Here we look at 18 crystals of space group Imm2. For each one, the mean nearest-neighbour distance and minimum direct gap were computed with PBE, using VASP 6.6.1, and the results are collected in the table.

```
crystal     mean nearest-neighbour distance (Å)  minimum direct gap (eV)
Zn3Te2Se                                   2.55                      0.9
Sc4GaIn2N7                                 2.23                      1.1
NaLiSi2                                    2.53                      0.3
Si4Ge5Sn                                   2.44                      0.3
NaS2N                                      1.85                      0.8
Al5Sb4As                                   2.62                      0.9
Mg3Se2S                                    2.51                      2.7
TaNbN2                                     2.23                      0.7
YAlInN3                                    2.19                      1.2
AlGa2P2N                                   2.18                      0.4
Al5AsP4                                    2.39                      1.4
BaCaSn2O6                                  2.18                      1.5
Zn2CdTe3                                   2.71                      0.8
Hf2Al3C2N3                                 2.13                      0.2
InAsTeS2                                   2.49                      0.3
Ge5Se2S3                                   2.54                      0.8
BeCd2Se2S                                  2.35                      1.1
Cd2HgSeS2                                  2.60                      0.2
```

Scanning the mean nearest-neighbour distance column, you will find the largest value for Zn2CdTe3, at 2.71 Å, and the smallest for NaS2N, at 1.85 Å. Knowing the mean nearest-neighbour distance of a crystal in this table tells you little about its minimum direct gap. A close match in mean nearest-neighbour distance does not mean a close match in minimum direct gap. With 2.53 Å and 2.51 Å, NaLiSi2 and Mg3Se2S are nearly equal in mean nearest-neighbour distance, yet their minimum direct gap is 0.3 eV and 2.7 eV.